Elastic constant C11, elastic constant C44 and maximum zone-centre phonon frequency without LO shift across crystals that contain tungsten

Below are 9 crystals that contain tungsten. The elastic constant C11, elastic constant C44 and maximum zone-centre phonon frequency without LO shift in the table come from SevenNet-0 calculations run in SevenNet.

```
crystal            C11 (GPa)  C44 (GPa)  max. phonon at Γ, no LO shift (cm⁻¹)
VWN2 (P-3m1)          570.82      119.0                                   603
WB3 (R-3m)            493.57      112.0                                   888
VW2N3 (P-6m2)         444.35       53.5                                   575
CrFe8W3 (P3m1)        397.00       63.4                                   446
TaFe8W3 (P3m1)        355.41       63.8                                   390
NbWMo2 (Heusler)      314.59       39.0                                   154
Co3Rh3WMo (P-4m2)     247.55       77.7                                   206
ZrW3C2 (P6_3/mmc)     234.63       54.9                                   534
Ca2WTeO8 (I-4)        122.97       18.0                                   832
```

The elastic constant C44 ranges from 18.0 GPa for Ca2WTeO8 up to 119.0 GPa for VWN2. There is a tendency for the elastic constant C11 to be higher where the elastic constant C44 is higher. Co3Rh3WMo and VW2N3 go against this: the elastic constant C44 of Co3Rh3WMo is higher (77.7 GPa against 53.5 GPa), yet its elastic constant C11 is lower (247.55 GPa against 444.35 GPa).